**Band gap and electronic permittivity of crystals of two elements**

Calculated with PBE+D2 in Quantum ESPRESSO: band gap and electronic permittivity for 8 crystals of two elements. Structures were relaxed beforehand with PBEsol. Mean atomic mass is taken from the formula alone.

| crystal | band gap (eV) | electronic relative permittivity | mean atomic mass (u) |
|---|---|---|---|
| SiO2 (rutile) | 5.4 | 3.45 | 20.0 |
| AlN (wurtzite) | 4.2 | 4.52 | 20.5 |
| LiCl (rock salt) | 6.6 | 3.02 | 21.2 |
| CaF2 (fluorite) | 7.4 | 2.28 | 26.0 |
| AlP (wurtzite) | 1.9 | 8.19 | 29.0 |
| ZnS (zinc blende) | 2.2 | 5.97 | 48.7 |
| AlAs (wurtzite) | 1.7 | 9.37 | 51.0 |
| ZnTe (zinc blende) | 1.3 | 8.90 | 96.5 |

The largest band gap belongs to CaF2 (7.4 eV), the smallest band gap to ZnTe (1.3 eV). Band gap tends to be smaller where electronic permittivity is higher. AlAs and ZnTe go against this: AlAs has the higher electronic permittivity (9.37 against 8.90) but the larger band gap (1.7 eV against 1.3 eV).